This table collects 7 crystals of space group I-42m. Their Debye temperature, formation energy, elastic constant C11 and longitudinal speed of sound were calculated with MACE 0.3.16 at the MACE-MPA-0 level.

| crystal | elastic Debye temperature (K) | formation energy (eV/atom) | C11 (GPa) | longitudinal speed of sound (km/s) |
|---|---|---|---|---|
| In2CdGeBi4 | 107.4 | 0.0965 | 39.91 | 2.5 |
| In2CdGeSb4 | 176.6 | -0.0367 | 57.74 | 3.4 |
| Zn2AlAgTe4 | 191.7 | -0.4377 | 54.72 | 3.5 |
| In2CdGeAs4 | 214.5 | -0.1679 | 71.14 | 3.9 |
| GaInAg2S4 | 231.4 | -0.4676 | 66.46 | 4.1 |
| In2CdGeP4 | 272.9 | -0.1616 | 89.23 | 4.7 |
| Al4AsP3 | 481.1 | -0.5964 | 130.47 | 7.5 |

There is a general trend in the table for the elastic constant C11 to be higher where the Debye temperature is higher. One exception is Zn2AlAgTe4. Its Debye temperature is higher than that of In2CdGeSb4 (191.7 K against 176.6 K), yet its elastic constant C11 is lower (54.72 GPa against 57.74 GPa). Along In2CdGeP4 89.23 GPa, In2CdGeAs4 71.14 GPa, In2CdGeSb4 57.74 GPa, In2CdGeBi4 39.91 GPa, where one element descends its group, the elastic constant C11 drops steadily from one member to the next.